# Calculated volumes per atom of crystals that contain mercury

Calculated volumes per atom for 6 crystals that contain mercury. Method: r2SCAN+rVV10. Code: VASP 6.6.1. Mean atomic mass here is a formula value, not an output of the runs.

```
crystal    structure  mean atomic mass (u)  volume per atom (Å³)
HgPbTe2       P4/mmm                 165.7                31.143
CdHg4Te5       I-4m2                 155.3                34.962
CdHg4Se5       I-4m2                 131.0                29.108
CdHg4S5        I-4m2                 107.5                25.667
ZnHg4S5          R3m                 102.8                24.420
Li3Hg     Cu3Au type                  55.4                17.189
```

Most crystals here follow one pattern. The larger the volume per atom, the higher the mean atomic mass. A few break it. One case that does not fit: CdHg4Te5 against HgPbTe2. The volume per atom of CdHg4Te5 is larger (34.962 Å³ against 31.143 Å³). Its mean atomic mass is lower (155.3 u against 165.7 u). Down the group, volume per atom goes up every step: CdHg4S5 25.667 Å³, CdHg4Se5 29.108 Å³, CdHg4Te5 34.962 Å³. Split the table. The 3 crystals that contain cadmium have a mean volume per atom of 29.912 Å³. The remaining ones have 24.251 Å³.